The table lists the minimum direct gaps of 12 crystals of two elements, which we calculate with mTASK in VASP. Before these calculations, we relax the crystal structures with r2SCAN. Unlike the other columns, the mean atomic mass results from the formula alone.

```
crystal,mean atomic mass (u),minimum direct gap (eV)
ZnTe (zinc blende),96,2.7
GaSb (zinc blende),96,0.7
GaSb (wurtzite),96,0.7
PbCl2 (Pnma),93,6.0
MgTe (wurtzite),76,5.4
ZnS (zinc blende),49,4.1
Zr3N4 (I-43d),47,1.3
GaN (wurtzite),42,2.8
CaF2 (fluorite),26,11.3
CaC2 (rutile),21,3.9
AlN (wurtzite),20,6.1
AlN (R3m),20,6.1
```

PbCl2 and AlN (R3m) have nearly the same minimum direct gap (6.0 eV and 6.1 eV), but clearly different values of the mean atomic mass (93 u and 20 u). The table shows a tendency for the mean atomic mass to decrease as the minimum direct gap increases. PbCl2 departs from this tendency. Its minimum direct gap is larger than that of GaN (6.0 eV against 2.8 eV), but its mean atomic mass is higher (93 u against 42 u). Grouping the 3 crystals that contain gallium gives a mean minimum direct gap of 1.4 eV. Outside this group the mean is 5.2 eV.